The minimum direct gap and mean nearest-neighbour distance of crystals that contain potassium

For this comparison I took 11 crystals that contain potassium and calculated their minimum direct gap and mean nearest-neighbour distance with PBE+D3(BJ), using VASP. The mean atomic mass is not a result of the calculations. I read it off the formula.

| crystal | structure | minimum direct gap (eV) | mean atomic mass (u) | mean nearest-neighbour distance (Å) |
|---|---|---|---|---|
| KYI2F2 | R3m | 0.7 | 69.97 | 2.637 |
| K4PbTeC | R3m | 0.9 | 71.89 | 2.949 |
| K4PbCS | R3m | 1.0 | 58.24 | 2.808 |
| KYTaBiO6 | P4mm | 1.7 | 61.39 | 2.164 |
| KNbCl6 | F-43m | 2.1 | 43.09 | 2.504 |
| K2ZnSiH8 | P3m1 | 2.4 | 14.98 | 1.742 |
| KCuH2O2 | C2 | 2.4 | 22.78 | 1.402 |
| KH2N | P4_2/ncm | 2.6 | 13.78 | 1.481 |
| KH | rock salt | 3.4 | 20.05 | 2.794 |
| KLiH2O2 | C2 | 3.6 | 13.34 | 1.386 |
| KMgF3 | cubic perovskite | 7.5 | 24.08 | 2.170 |

Of all the crystals in the table, KMgF3 has the largest minimum direct gap, 7.5 eV. The smallest minimum direct gap, 0.7 eV, belongs to KYI2F2. The mean atomic mass and the minimum direct gap largely move against each other: the higher the one, the smaller the other, as a rule. The rule does not hold for KMgF3 compared with K2ZnSiH8. Its mean atomic mass is higher (24.08 u versus 14.98 u), but its minimum direct gap is larger (7.5 eV versus 2.4 eV).